Calculated gap between filled and empty levels and maximum atomic spin moment for point defects in crystals that contain nitrogen

Quantum ESPRESSO calculations at the LDA level provide the gap between filled and empty levels and maximum atomic spin moment listed here for 13 point defects in crystals that contain nitrogen. All calculations start from structures relaxed with PBEsol.

```json
[
  {"crystal": "La3Al3N2O6", "crystal structure": "Cm", "defect": "Al vacancy (4-fold site), cell of 27 atoms", "gap between filled and empty levels (eV)": 0.000, "max. spin moment of an atom (μB)": 0.78},
  {"crystal": "ScIn3N4", "crystal structure": "P3m1", "defect": "C-doped, cell of 32 atoms", "gap between filled and empty levels (eV)": 0.000, "max. spin moment of an atom (μB)": 0.43},
  {"crystal": "Si3N4", "crystal structure": "I-43d", "defect": "6.25% C", "gap between filled and empty levels (eV)": 0.532, "max. spin moment of an atom (μB)": 0.36},
  {"crystal": "Na2LiN3O6", "crystal structure": "Imm2", "defect": "Na vacancy, cell of 23 atoms", "gap between filled and empty levels (eV)": 0.215, "max. spin moment of an atom (μB)": 0.14},
  {"crystal": "Si5GeN8", "crystal structure": "I-4", "defect": "Si vacancy (site 2 of 2), cell of 27 atoms", "gap between filled and empty levels (eV)": 0.000, "max. spin moment of an atom (μB)": 0.40},
  {"crystal": "ScInN2", "crystal structure": "P-3m1", "defect": "Sc vacancy (site 1 of 2), cell of 35 atoms", "gap between filled and empty levels (eV)": 0.000, "max. spin moment of an atom (μB)": 0.17},
  {"crystal": "Sc3Al2N5", "crystal structure": "R-3m", "defect": "Sc vacancy (site 1 of 2), cell of 39 atoms", "gap between filled and empty levels (eV)": 0.000, "max. spin moment of an atom (μB)": 0.15},
  {"crystal": "CsCSN", "crystal structure": "Pnma", "defect": "Ga-doped, cell of 32 atoms", "gap between filled and empty levels (eV)": 0.127, "max. spin moment of an atom (μB)": 0.54},
  {"crystal": "AlBN2", "crystal structure": "P3m1", "defect": "H interstitial, −1% biaxial strain in the (0001) plane, cell of 37 atoms", "gap between filled and empty levels (eV)": 0.138, "max. spin moment of an atom (μB)": 0.13},
  {"crystal": "BN", "crystal structure": "Cmc2_1", "defect": "B vacancy, +1% biaxial strain in the (11-20) plane, cell of 31 atoms", "gap between filled and empty levels (eV)": 0.000, "max. spin moment of an atom (μB)": 0.34},
  {"crystal": "Hf3Si3N8", "crystal structure": "R3", "defect": "In-doped, cell of 28 atoms", "gap between filled and empty levels (eV)": 0.095, "max. spin moment of an atom (μB)": 0.33},
  {"crystal": "Si4SeN4O", "crystal structure": "Cm", "defect": "N interstitial, cell of 31 atoms", "gap between filled and empty levels (eV)": 0.727, "max. spin moment of an atom (μB)": 0.51},
  {"crystal": "Si3Ge3N8", "crystal structure": "Cc", "defect": "C-doped, cell of 28 atoms", "gap between filled and empty levels (eV)": 0.358, "max. spin moment of an atom (μB)": 0.39}
]
```

Averaged over the 5 crystals that contain silicon, the gap between filled and empty levels is 0.342 eV. For the rest it is 0.060 eV. Maximum atomic spin moment shows no clear dependence on gap between filled and empty levels here.